Crystals that contain zinc compared by volume per atom, density and band gap

Below are volume per atom, density and band gap of 9 crystals that contain zinc. None of the values is measured. They were computed in VASP with revPBE. Unlike the other columns, the mean atomic mass is taken from the formula.

| crystal | structure | volume per atom (Å³) | density (g/cm³) | band gap (eV) | mean atomic mass (u) |
|---|---|---|---|---|---|
| HfZn2 | cubic Laves | 16.9 | 10.122 | 0.00 | 103.08 |
| KZnP | P6_3/mmc | 26.0 | 2.888 | 0.83 | 45.15 |
| MgZn5S6 | P3m1 | 21.2 | 3.545 | 2.13 | 45.30 |
| Zn5HgS6 | P3m1 | 21.8 | 4.567 | 0.93 | 59.99 |
| Zn5PbS6 | P3m1 | 22.8 | 4.405 | 0.85 | 60.54 |
| Zn2PbSe2S | P-3m1 | 22.1 | 6.609 | 0.00 | 87.99 |
| Zn5CdS6 | P3m1 | 21.7 | 4.025 | 1.57 | 52.64 |
| Zn5SnS6 | P3m1 | 22.6 | 3.913 | 0.59 | 53.16 |
| TaZn2 | cubic Laves | 15.2 | 11.317 | 0.00 | 103.90 |

The density and the mean atomic mass tend to rise together. Crystals with a higher density mostly have a higher mean atomic mass. Compare Zn5HgS6 with Zn5PbS6. The density of Zn5HgS6 is higher, at 4.567 g/cm³ against 4.405 g/cm³. The mean atomic mass of Zn5HgS6 is lower, at 59.99 u against 60.54 u. This breaks the trend. Zn5PbS6 falls below Zn5HgS6 in density. It does so with the heavier atoms. The explanation is volume per atom: 22.8 Å³ for Zn5PbS6, 21.8 Å³ for Zn5HgS6. Density is mean atomic mass divided by that volume.